Calculated band gap and effective electron mass for crystals of three elements

Listed below are the band gap and effective electron mass of 14 crystals of three elements. The values were calculated with CP2K 2026.2 at the PBE level. The crystal structures had been relaxed beforehand with PBEsol. The values of the mean atomic mass are derived from the composition alone and are not results of the calculations.

| crystal | band gap (eV) | mean atomic mass (u) | electron mass (mₑ) |
|---|---|---|---|
| WSiO5 (Pm) | 2.672 | 41.70 | 2.424 |
| Y2TeO2 (I4/mmm) | 1.058 | 67.48 | 1.945 |
| SrMgO4 (P2_1/c) | 2.753 | 29.32 | 1.191 |
| Na2TeO3 (P-3) | 3.187 | 36.93 | 1.105 |
| LiRhO2 (R-3m) | 1.432 | 35.46 | 1.104 |
| YScO3 (P-3m1) | 3.587 | 36.37 | 1.044 |
| Hf3Si3N8 (R3) | 2.841 | 52.27 | 0.967 |
| YScN2 (P3m1) | 1.297 | 40.47 | 0.705 |
| Sc3InO6 (R3) | 4.029 | 34.57 | 0.617 |
| Sc2GeS4 (I-4m2) | 0.310 | 41.54 | 0.429 |
| Mg4ZnO5 (I4/m) | 3.201 | 24.26 | 0.323 |
| Y3In2N5 (R-3m) | 0.864 | 56.64 | 0.316 |
| Sc2GaN3 (I4/mmm) | 0.432 | 33.61 | 0.249 |
| AlIn3O6 (R3) | 1.816 | 46.74 | 0.210 |

The largest effective electron mass is found for WSiO5 (2.424 mₑ), the smallest for AlIn3O6 (0.210 mₑ). Within this table, the band gap shows no systematic dependence on the effective electron mass. When the crystals are divided according to whether they contain indium, mean effective electron masses of 0.381 mₑ (for the 3 that do) and 1.044 mₑ (for the others) are obtained.